Crystals that contain titanium: density of states near the Fermi level and volume per atom

Below are density of states near the Fermi level and volume per atom of 17 crystals that contain titanium. The values come from r2SCAN calculations run in VASP 6.6.1.

```
crystal       structure  DOS within 0.2 eV of the Fermi level (states/eV per atom)  volume per atom (Å³)
Ti2Ir            I4/mcm                                                       1.08                16.979
ZrTiTa2Si4         Pmm2                                                       0.45                16.021
TiMoGe2           P-6m2                                                       0.56                15.914
ZrTi2TaSi4         Pmmm                                                       0.51                15.683
TiTaNb2Cu4         P4mm                                                       0.72                14.847
TiNbSi4            Amm2                                                       0.38                14.523
TiNbAl3IrRu4       Amm2                                                       0.33                14.156
Ti3VSi4            Pmmm                                                       0.59                14.030
Ti2Mo2C3            R3m                                                       0.52                11.390
Hf2TiCN2           Imm2                                                       0.31                11.207
Hf4TiN5          I4/mmm                                                       0.34                11.177
ZrTi2C3           P-3m1                                                       0.13                11.155
TiTaC2             Pmmn                                                       0.28                10.689
HfTiN2            P-6m2                                                       0.28                10.568
Sc2TiAlO6        P4/mmm                                                       0.45                10.285
ZrTi3N4            C2/m                                                       0.41                10.214
Ti4WC5             R-3m                                                       0.21                10.178
```

A higher density of states near the Fermi level generally goes with a larger volume per atom, though not in every case. Sc2TiAlO6 and Hf2TiCN2 go against this tendency. Sc2TiAlO6 has the higher density of states near the Fermi level (0.45 states/eV per atom against 0.31 states/eV per atom), yet its volume per atom is smaller: 10.285 Å³ against 11.207 Å³. Mean volume per atom: 15.064 Å³ for the 4 crystals that contain silicon, 12.212 Å³ for the rest. Ti2Ir has the largest volume per atom, 16.979 Å³. Ti4WC5 has the smallest, 10.178 Å³.